A table of calculated band gap, surface energy and electron affinity for films with (100) faces that contain selenium

The table lists the band gap, surface energy and electron affinity of 8 films with (100) faces that contain selenium, calculated with PBEsol in VASP.

| crystal | crystal structure | film | band gap (eV) | surface energy (J/m²) | electron affinity (eV) |
|---|---|---|---|---|---|
| Zn3Se2S(100) | Cmc2_1 | 11.7 Å | 2.1 | 0.379 | 3.79 |
| ZrSeO(100) | P4/nmm | 9.1 Å | 1.0 | 1.065 | 4.16 |
| SnPb3Te2Se2(100) | C2/m | 14.4 Å | 0.3 | 0.381 | 3.66 |
| MgCd4Te3Se2(100) | I-4m2 | 4.5 Å | 1.8 | 0.275 | 3.56 |
| PdSeS(100) | Pca2_1 | 5.8 Å | 0.7 | 0.454 | 4.70 |
| CdCu2GeSe4(100) | I-42m | 14.3 Å | 0.6 | 0.689 | 4.97 |
| Pb5Te2Se3(100) | C2/m | 12.7 Å | 0.9 | 0.398 | 3.91 |
| Ga2SeS(100) | Pmn2_1 | 9.3 Å | 1.3 | 0.585 | 4.00 |

Of the crystals listed, ZrSeO(100) had the highest surface energy (1.065 J/m²) and MgCd4Te3Se2(100) the lowest (0.275 J/m²). Crystals with a larger electron affinity mostly showed a higher surface energy as well. One deviation concerned Zn3Se2S(100) and SnPb3Te2Se2(100). Although Zn3Se2S(100) had the larger electron affinity, with 3.79 eV against 3.66 eV, its surface energy (0.379 J/m²) was lower than that of SnPb3Te2Se2(100) (0.381 J/m²). The mean surface energy was 0.351 J/m² among the 3 crystals that contain tellurium and 0.634 J/m² among the others.